Using the unnamed code, the volume per atom, formation energy and density of the 9 crystals that contain germanium collected in this table were computed with r2SCAN. The mean atomic mass is not a calculated result but follows directly from the chemical formula.

| crystal | structure | volume per atom (Å³) | mean atomic mass (u) | formation energy (eV/atom) | density (g/cm³) |
|---|---|---|---|---|---|
| ZrMnIrGe | F-43m | 14.853 | 103 | -0.3675 | 11.49 |
| V2CoRhGe2 | Pmn2_1 | 13.438 | 68 | -0.3164 | 8.42 |
| GeSn | NiAs type | 24.112 | 96 | 0.3058 | 6.59 |
| ZrTiGe | Cmcm | 18.403 | 71 | -0.6858 | 6.37 |
| Ge3TeSe2 | C2/c | 23.859 | 84 | -0.0717 | 5.84 |
| Ge3Sn4C | P-43m | 25.164 | 88 | 0.3545 | 5.81 |
| Zr4Si7Ge | Cm | 16.947 | 53 | -0.6508 | 5.18 |
| Ge3SnO8 | C2 | 15.310 | 39 | -1.6712 | 4.20 |
| Si8Ge2SnC | P1 | 19.508 | 42 | 0.1887 | 3.55 |

Moving to entries with a higher formation energy, one usually finds that the volume per atom is larger as well. Compared with ZrTiGe, V2CoRhGe2 has a higher formation energy (-0.3164 eV/atom vs. -0.6858 eV/atom) and still a smaller volume per atom (13.438 Å³ vs. 18.403 Å³), contrary to the trend. Across the table, the volume per atom ranges from 13.438 Å³ for V2CoRhGe2 to 25.164 Å³ for Ge3Sn4C.